### Distance to the site's neighbours and change in volume per atom for point defects in crystals that contain silicon

Set: 8 point defects in crystals that contain silicon. Quantities: distance to the site's neighbours and change in volume per atom. Source: PBEsol calculations in VASP 6.6.1.

| crystal | crystal structure | defect | mean distance to neighbours (Å) | change in volume (%) |
|---|---|---|---|---|
| NiPt3Si4 | Pm | 12.5% Sb | 2.6983 | 4.5 |
| TiSi2 | Cmcm | 25% W | 2.6527 | -0.5 |
| Ni3PtSi3Ge | Pm | 16.7% Pd | 2.5814 | 2.9 |
| CoSi | R3 | Ga-doped, +1.6% biaxial strain in the (111) plane, cell of 32 atoms | 2.5687 | 0.6 |
| MgSiAs2 | I-42d | Ga-doped, cell of 32 atoms | 2.4372 | 0.7 |
| Si5Sn | P3m1 | 20% Ga | 2.4299 | 2.3 |
| Si5SnC6 | P3m1 | B-doped, cell of 48 atoms | 1.9540 | 0.8 |
| SiO2 | P4_32_12 | Sn-doped, cell of 24 atoms | 1.9299 | 4.3 |

The change in volume per atom and the distance to the site's neighbours show no clear relation in this table.